Table of effective hole mass and band gap for crystals of four elements

Listed here are 13 crystals of four elements together with their effective hole mass and band gap, as calculated in VASP at the revTPSS level. Before these calculations, the structures had been relaxed using PBE. The mean atomic mass given for each crystal follows from its formula alone.

```
crystal     structure  hole mass (mₑ)  mean atomic mass (u)  band gap (eV)
ScAl2BN4         P3m1             1.0                  20.7          2.337
Si2GeSnO8          Pm             1.4                  31.3          2.158
TaAlSi2O8       I-4m2             1.9                  32.7          3.851
Sc3InBN5          R3m             0.6                  33.1          0.782
Li2SnTeO6          R3             2.5                  35.6          1.915
HfSi3Ge2N8         Cm             0.6                  37.1          1.484
TaInSi2O8       I-4m2             2.5                  40.0          3.619
YSc3InN5          R3m             0.4                  40.9          0.512
YScInN3          I4mm             0.4                  48.5          0.673
SrTi2PbO6        P4mm             1.5                  48.7          1.887
LaLuY2O6         P3m1             1.1                  58.8          4.022
Mg2SiSnAs4         C2             0.2                  61.9          1.058
GeSnPb2Cl8         Pm             2.4                  74.1          2.976
```

The 5 crystals that contain nitrogen have a mean effective hole mass of 0.6 mₑ. For the remainder the mean is 1.7 mₑ. Where the effective hole mass is larger, the band gap is usually larger too, although the relation is not strict. The tendency does not hold for Li2SnTeO6 and LaLuY2O6. Although Li2SnTeO6 has a larger effective hole mass (2.5 mₑ, against 1.1 mₑ for LaLuY2O6), its band gap of 1.915 eV is smaller than the 4.022 eV of LaLuY2O6. Likewise, SrTi2PbO6 has a larger effective hole mass than ScAl2BN4 (1.5 mₑ and 1.0 mₑ respectively), although its band gap, 1.887 eV, is smaller than the 2.337 eV found for ScAl2BN4.